### Results for films with (001) faces that contain nickel: surface energy, mean nearest-neighbour distance and density of states near the Fermi level

Calculations were carried out with CP2K 2026.2 at the PBE level for 11 films with (001) faces that contain nickel. The surface energy, mean nearest-neighbour distance and density of states near the Fermi level obtained are listed below.

| crystal | crystal structure | film | surface energy (J/m²) | mean nearest-neighbour distance (Å) | DOS within 0.2 eV of the Fermi level (states/eV per atom) |
|---|---|---|---|---|---|
| LaNiSi2(001) | Cmcm | 4.1 Å | 1.3 | 2.5072 | 0.8 |
| NiIrGe(001) | P4/nmm | 12.2 Å | 1.5 | 2.4791 | 1.0 |
| Ni3Sn4(001) | C2/m | 10.2 Å | 0.8 | 2.5965 | 0.7 |
| NiSi(001) | Pnma | 8.3 Å | 1.9 | 2.2772 | 0.5 |
| Co3NiSi4(001) | P2_1 | 8.9 Å | 1.4 | 2.3136 | 0.5 |
| Al2Ni(001) | Immm | 12.0 Å | 1.6 | 2.5621 | 0.5 |
| NiS2(001) | Pa-3 | 5.5 Å | 0.3 | 2.1821 | 0.6 |
| Ni2Mo(001) | Immm | 3.8 Å | 2.6 | 2.5939 | 2.1 |
| Co2NiSi6(001) | Immm | 11.2 Å | 1.7 | 2.3128 | 0.5 |
| ZrNi(001) | Cmcm | 10.0 Å | 1.9 | 2.5931 | 0.9 |
| AlNi(001) | P2_13 | 11.6 Å | 1.8 | 2.4158 | 0.3 |

Within this table, the surface energy shows no recognisable trend with the mean nearest-neighbour distance. Of all entries, Ni2Mo(001) has the highest surface energy and NiS2(001) the lowest, with 2.6 J/m² and 0.3 J/m² respectively.